# Survey of point defects in crystals that contain nitrogen: maximum atomic spin moment and gap between filled and empty levels

For 8 point defects in crystals that contain nitrogen, the maximum atomic spin moment and gap between filled and empty levels were calculated with rSCAN, using VASP. The table collects the results. The crystal structures had been relaxed with r2SCAN before these calculations.

```
crystal,crystal structure,defect,max. spin moment of an atom (μB),gap between filled and empty levels (eV)
BN,zinc blende,"Cd-doped, cell of 54 atoms",0.128,0.0
ScAlN2,P3m1,"C-doped, cell of 36 atoms",0.373,0.0
YScInN3,Cm,"C-doped, cell of 24 atoms",0.267,0.0
Ge3N4,P31c,"Ge vacancy (site 2 of 2), cell of 27 atoms",0.657,0.4
HfSi2Ge2SnN8,P1,"Ge vacancy (site 1 of 2), cell of 27 atoms",0.513,0.5
Al6P5N,P31m,"N interstitial, cell of 37 atoms",0.290,0.9
BaC2S2N2,C2/c,"C vacancy, cell of 27 atoms",0.740,1.8
ZnH8Br2N4,C2/m,"N-on-Br antisite, cell of 30 atoms",1.247,2.0
```

As a rule, though not without exceptions, a larger gap between filled and empty levels goes with a larger maximum atomic spin moment in this table. Compare the N interstitial in Al6P5N with the Ge vacancy in Ge3N4: a larger gap between filled and empty levels for the N interstitial in Al6P5N (0.9 eV against 0.4 eV) comes with a smaller maximum atomic spin moment (0.290 μB against 0.657 μB).